Table of volume per atom, bulk modulus, transverse speed of sound and maximum zone-centre phonon frequency without LO shift for crystals of space group Cm that contain antimony

The volume per atom, bulk modulus, transverse speed of sound and maximum zone-centre phonon frequency without LO shift shown for these 11 crystals of space group Cm that contain antimony come from PET-OMat-S calculations run in UPET 0.3.1.

```
crystal       volume per atom (Å³)  bulk modulus (GPa)  transverse speed of sound (km/s)  max. phonon at Γ, no LO shift (cm⁻¹)
B3SbAsP                      14.48              122.61                             4.636                                751.59
AlGa6SbAs6                   24.66               56.74                             2.732                                341.30
Al3Ga3Sb4As2                 27.82               50.45                             2.565                                334.93
TaNbSb2                      21.55              130.60                             2.481                                232.03
Ga5Sb4As                     28.69               46.09                             2.373                                231.49
Al3In2Sb3As2                 29.53               48.74                             2.365                                318.69
AlGa5Sb6                     30.08               44.16                             2.329                                303.81
AlInB2Sb4                    25.34               54.05                             2.307                                511.95
AlGa4InSb6                   31.09               42.21                             2.235                                301.74
Ga5BiSb4                     30.73               40.95                             2.176                                209.58
Pd3Sn2Sb2                    21.53               85.07                             1.661                                183.32
```

The transverse speed of sound ranges from 1.661 km/s for Pd3Sn2Sb2 to 4.636 km/s for B3SbAsP. Crystals with a higher transverse speed of sound tend to have a higher maximum zone-centre phonon frequency without LO shift, though not in every case. TaNbSb2 has a higher transverse speed of sound than AlInB2Sb4 (2.481 km/s against 2.307 km/s). Its maximum zone-centre phonon frequency without LO shift, at 232.03 cm⁻¹, is nevertheless lower than the 511.95 cm⁻¹ of AlInB2Sb4.